# Values of formation energy and Debye temperature for crystals that contain strontium

We calculated the formation energy and Debye temperature of 10 crystals that contain strontium with r2SCAN+rVV10, using the unnamed plane-wave code, and collected the results in this table.

| crystal | structure | formation energy (eV/atom) | elastic Debye temperature (K) |
|---|---|---|---|
| Sr2HfPbO6 | Fm-3m | −2.79 | 451 |
| Ba3SrSi8 | R32 | −0.46 | 353 |
| Sr2HfGeO6 | Fm-3m | −3.16 | 581 |
| SrCaZr2O6 | Cmmm | −3.60 | 615 |
| SrBi2O6 | P-31m | −1.55 | 311 |
| SrSb2O6 | P-31m | −2.14 | 419 |
| SrBiSbO6 | P312 | −1.84 | 357 |
| SrHfAl2O6 | P4/mmm | −3.28 | 714 |
| BaSr3Si8 | R32 | −0.45 | 368 |
| Sr2SiN2Cl2 | C2/m | −1.66 | 272 |

The Debye temperature and the formation energy mostly move in opposite directions, so a higher Debye temperature usually means a lower formation energy. BaSr3Si8 and Sr2SiN2Cl2 go against the trend. With 368 K against 272 K, BaSr3Si8 has the higher Debye temperature, yet its formation energy of −0.45 eV/atom is higher than the −1.66 eV/atom of Sr2SiN2Cl2. At 714 K, the Debye temperature of SrHfAl2O6 is the highest Debye temperature here. The lowest Debye temperature is that of Sr2SiN2Cl2, at 272 K.